### Worked example: distance to the site's neighbours and change in volume per atom of point defects in crystals that contain cobalt

For this exercise we calculated the distance to the site's neighbours and change in volume per atom of 7 point defects in crystals that contain cobalt with PBE, using CP2K 2026.2, and collected the results in the table.

| crystal | crystal structure | defect | mean distance to neighbours (Å) | change in volume (%) |
|---|---|---|---|---|
| TaCo2Mo | Cmmm | 25% Pd | 2.7166 | 4.637 |
| AlCo | CsCl type | 25% Ru | 2.5094 | 5.077 |
| HfCo2Si2 | I4/mmm | 25% In | 2.4878 | 9.382 |
| CoSi2 | fluorite | 25% Pd | 2.4646 | 6.292 |
| Al2CoAg | P4/mmm | 25% Ge, −2.4% biaxial strain in the (001) plane | 2.4635 | 3.879 |
| Ti4Co7Ge6 | Im-3m | Fe-doped, cell of 34 atoms | 2.3940 | -0.117 |
| Co3PdSi4 | R3 | 25% Ga | 2.6644 | 3.351 |

Of the crystals in the table, HfCo2Si2 with 25% In has the largest change in volume per atom, 9.382 %, and Fe-doped Ti4Co7Ge6 has the smallest, -0.117 %. Knowing the distance to the site's neighbours of a crystal here tells us little about its change in volume per atom. The 3 crystals that contain silicon have a mean change in volume per atom of 6.342 %, the others one of 3.369 %.